# Films with (11-20) faces: ionisation energy and surface energy

For 6 films with (11-20) faces, the ionisation energy and surface energy were calculated with PBE. The calculations were run in Quantum ESPRESSO 7.5, and the results are collected in the table below.

```
crystal,crystal structure,film,ionisation energy (eV),surface energy (J/m²)
ScAlN2(11-20),R-3m,7.6 Å,3.7,2.652
MgZnO2(11-20),P-6m2,8.8 Å,4.9,1.035
In2CS(11-20),R3m,5.8 Å,4.8,0.803
GaInAsN(11-20),R3m,5.7 Å,5.0,0.643
InAlSb2(11-20),R3m,6.8 Å,4.8,0.444
Tl3ICl2(11-20),P-6m2,9.2 Å,5.3,0.090
```

The ionisation energy and the surface energy tend to move in opposite directions. MgZnO2(11-20) and InAlSb2(11-20) run against this tendency. MgZnO2(11-20) has the higher ionisation energy (4.9 eV against 4.8 eV), yet its surface energy is higher (1.035 J/m² against 0.444 J/m²).